# Maximum shift of a host atom and outward shift of the neighbours of beryllium vacancies

This table lists the maximum shift of a host atom and outward shift of the neighbours of 6 beryllium vacancies. All values were calculated with PET-OMAD-S in UPET 0.3.1.

```json
[
  {"crystal": "TiBe12", "crystal structure": "I4/mmm", "defect": "Be vacancy (10-fold site), cell of 25 atoms", "max. shift of a host atom (Å)": 0.06, "mean outward shift of neighbours (Å)": -0.01},
  {"crystal": "Be2B", "crystal structure": "antifluorite", "defect": "Be vacancy, cell of 47 atoms", "max. shift of a host atom (Å)": 0.04, "mean outward shift of neighbours (Å)": -0.04},
  {"crystal": "ZrHfBe10", "crystal structure": "P6/mmm", "defect": "Be vacancy (site 3 of 3), cell of 35 atoms", "max. shift of a host atom (Å)": 0.07, "mean outward shift of neighbours (Å)": 0.03},
  {"crystal": "Be4AlCu", "crystal structure": "Imm2", "defect": "Be vacancy (12-fold site), −4.5% biaxial strain in the (110) plane, cell of 35 atoms", "max. shift of a host atom (Å)": 0.07, "mean outward shift of neighbours (Å)": -0.02},
  {"crystal": "TiBeTeC", "crystal structure": "R3m", "defect": "Be vacancy, cell of 27 atoms", "max. shift of a host atom (Å)": 2.22, "mean outward shift of neighbours (Å)": 0.33},
  {"crystal": "Ta2Be", "crystal structure": "I4/mcm", "defect": "Be vacancy, cell of 23 atoms", "max. shift of a host atom (Å)": 0.14, "mean outward shift of neighbours (Å)": 0.00}
]
```

Across the table, a larger outward shift of the neighbours tends to go with a larger maximum shift of a host atom. The Be vacancy in TiBe12 and the Be vacancy in Be4AlCu go against this tendency. The Be vacancy in TiBe12 has the larger outward shift of the neighbours of the two (−0.01 Å against −0.02 Å), yet its maximum shift of a host atom (0.06 Å) is smaller than that of the Be vacancy in Be4AlCu (0.07 Å). The Be vacancy in TiBeTeC has the largest outward shift of the neighbours in the table, at 0.33 Å. The smallest outward shift of the neighbours belongs to the Be vacancy in Be2B, at −0.04 Å.